The density and volume per atom of 15 crystals that contain zinc are tabulated below. I obtained them from calculations with PET-OMAD-S, carried out in UPET 0.3.1. Unlike the calculated columns, the mean atomic mass needs nothing beyond the formula.

\begin{tabular}{lrrrr}
\hline
crystal & structure & mean atomic mass (u) & density (g/cm³) & volume per atom (Å³) \\
\hline
ZnGeO3 & Pnma & 37.20 & 6.6 & 9.33 \\
LiNbZnO4 & P4\_122 & 32.75 & 5.0 & 10.98 \\
Zn4SO3 & Pm-3m & 42.70 & 6.3 & 11.33 \\
ZnO & R3m & 40.69 & 5.7 & 11.80 \\
ZnCo3Si5 & P3m1 & 42.51 & 5.5 & 12.81 \\
ZnHgO2 & P3m1 & 74.49 & 8.8 & 14.12 \\
Zn4Cu4AsP3 & P-43m & 56.96 & 6.3 & 15.03 \\
ZnSe & P6\_422 & 72.18 & 5.9 & 20.17 \\
Zn2CdSeS2 & Imm2 & 64.38 & 4.9 & 21.95 \\
MgZn5Te2S4 & P3m1 & 61.22 & 4.5 & 22.57 \\
ZnCd2S3 & Imm2 & 64.40 & 4.7 & 22.75 \\
ZnCdHgS3 & Cm & 79.09 & 5.7 & 22.89 \\
Mg3ZnTe4 & Cmmm & 81.09 & 5.4 & 25.04 \\
Zn2Hg3Te3Se2 & R3m & 127.33 & 7.1 & 29.59 \\
LiZnPTe4 & I-4 & 87.67 & 4.8 & 30.55 \\
\hline
\end{tabular}

Volume per atom and mean atomic mass broadly move together. Most crystals with a larger volume per atom also have a higher mean atomic mass. An example against the trend: MgZn5Te2S4 has a larger volume per atom than ZnHgO2, 22.57 Å³ compared with 14.12 Å³, and still a lower mean atomic mass, 61.22 u compared with 74.49 u.